The table lists the effective electron mass and band gap of 13 crystals that contain sodium, calculated with PBEsol+D3(BJ) in GPAW. The structures used here come from an earlier relaxation with PBEsol. Unlike the other columns, the mean atomic mass comes from the formula alone and was not calculated.

\begin{tabular}{lrrrr}
\hline
crystal & structure & mean atomic mass (u) & electron mass (mₑ) & band gap (eV) \\
\hline
NaN3 & C2/m & 16 & 1.079 & 3.9 \\
NaNO3 & R-3c & 17 & 2.410 & 3.0 \\
NaHS & Pmc2\_1 & 19 & 0.424 & 3.0 \\
NaLiMg2F6 & Amm2 & 19 & 0.566 & 6.9 \\
NaClO3 & P2\_1/m & 21 & 2.489 & 5.0 \\
NaLiS2 & P6\_3/mmc & 24 & 0.854 & 1.2 \\
NaLiGeTeO6 & R3 & 33 & 0.483 & 3.1 \\
NaLaMg4P4 & P2/m & 38 & 0.418 & 0.9 \\
NaLiSe2 & P6\_3/mmc & 47 & 0.280 & 0.3 \\
Na4HgP2 & R-3m & 51 & 0.220 & 0.9 \\
NaLaMg4As4 & P2/m & 56 & 0.366 & 0.8 \\
NaLaMg4Sb4 & P2/m & 75 & 0.314 & 0.5 \\
NaLaMg4Bi4 & P2/m & 110 & 0.201 & 0.5 \\
\hline
\end{tabular}

As a tendency, a larger band gap goes with a larger effective electron mass. A few crystals may depart from it. Compare NaLiMg2F6 with NaNO3: the band gap is larger for NaLiMg2F6 (6.9 eV) than for NaNO3 (3.0 eV), while the effective electron mass of NaLiMg2F6 (0.566 mₑ) is smaller than that of NaNO3 (2.410 mₑ). This is an exception to the tendency. Among the crystals, 4 contain lanthanum. Their mean band gap is 0.7 eV, while the other crystals have a mean of 3.0 eV. Of the crystals in the table, NaLiMg2F6 has the largest band gap (6.9 eV) and NaLiSe2 has the smallest band gap (0.3 eV).